## Computed mean nearest-neighbour distance and work function for a set of sheets that contain sulfur

The following table contains calculated mean nearest-neighbour distance and work function for 11 sheets that contain sulfur. All calculations used PBE+D3(BJ) and were run in VASP.

| crystal | form | mean nearest-neighbour distance (Å) | work function (eV) |
|---|---|---|---|
| Nb3Se2S4 | 2 layers | 2.4932 | 5.860 |
| Ta2Se3S | 2 layers | 2.5270 | 5.527 |
| Ta2PdS6 | 2 layers | 2.4031 | 5.458 |
| Ta2ZnS4 | 2 layers | 2.4740 | 5.283 |
| TaMoSe2S2 | 2 layers | 2.4667 | 5.679 |
| ReWS4 | 2 layers | 2.3918 | 4.232 |
| TaSnSeS3 | 2 layers | 2.4929 | 5.408 |
| WMoTe2S2 | 2 layers | 2.5295 | 4.763 |
| NbWS4 | 2 layers | 2.4187 | 5.894 |
| NbWMoS6 | single layer | 2.4150 | 5.808 |
| TiS2 | 4 layers | 2.4097 | 5.821 |

WMoTe2S2 shows the largest mean nearest-neighbour distance of all entries, 2.5295 Å. At the other end of the range lies ReWS4, with 2.3918 Å. No clear relation between the mean nearest-neighbour distance and the work function is apparent in this table.